For 7 crystals of space group R3c I computed the minimum direct gaps with rSCAN in GPAW, and the results are collected in the table below. Before these calculations, all structures had been relaxed with r2SCAN. Unlike the other columns, the mean atomic mass is simply worked out from the formula.

| crystal | mean atomic mass (u) | minimum direct gap (eV) |
|---|---|---|
| Ag3AsSe3 | 91 | 1.427 |
| AlGaO3 | 29 | 4.811 |
| AlBiO3 | 57 | 3.439 |
| Ag3AsS3 | 71 | 1.827 |
| Ag3AsO3 | 64 | 2.354 |
| ScAlO3 | 24 | 5.311 |
| AlInO3 | 38 | 3.080 |

- Looking at the minimum direct gap, the extremes are ScAlO3 at 5.311 eV and Ag3AsSe3 at 1.427 eV.
- The minimum direct gap and the mean atomic mass broadly run against each other here: where the first is larger, the second is usually lower.
- This does not hold for AlBiO3 and AlInO3: the minimum direct gap of AlBiO3 is larger (3.439 eV compared with 3.080 eV), but its mean atomic mass is higher, 57 u against 38 u.
- Going down the group in the series Ag3AsO3 2.354 eV, Ag3AsS3 1.827 eV, Ag3AsSe3 1.427 eV, the minimum direct gap falls at every step.
- Splitting the table, the 3 crystals that contain silver come to a mean minimum direct gap of 1.869 eV, and the others to 4.160 eV.